## Table of maximum atomic spin moment and gap between filled and empty levels for point defects in crystals that contain caesium

For 7 point defects in crystals that contain caesium, we calculated the maximum atomic spin moment and gap between filled and empty levels with AM05, using SIESTA 5.4.2. The results are collected in the table below. The crystal structures had been relaxed with r2SCAN before these calculations.

| crystal | crystal structure | defect | max. spin moment of an atom (μB) | gap between filled and empty levels (eV) |
|---|---|---|---|---|
| CsCuC2 | P4_2/mmc | P-doped, cell of 32 atoms | 0.41 | 0.0 |
| CsMnF3 | cubic perovskite | Cu-doped, cell of 30 atoms | 4.56 | 0.0 |
| CsCaH3 | cubic perovskite | Ca vacancy, cell of 39 atoms | 0.22 | 0.0 |
| CsNiCl3 | P6_3/mmc | 25% Cu | 1.43 | 0.1 |
| Cs2PtF6 | P-3m1 | 16.7% Sr | 0.20 | 0.1 |
| Cs2ScCoBr6 | P-3m1 | Br vacancy, cell of 29 atoms | 1.91 | 0.4 |
| CsClO3 | P2_1/m | 25% Se | 0.25 | 0.7 |

We find no clear relation between the maximum atomic spin moment and the gap between filled and empty levels in this table.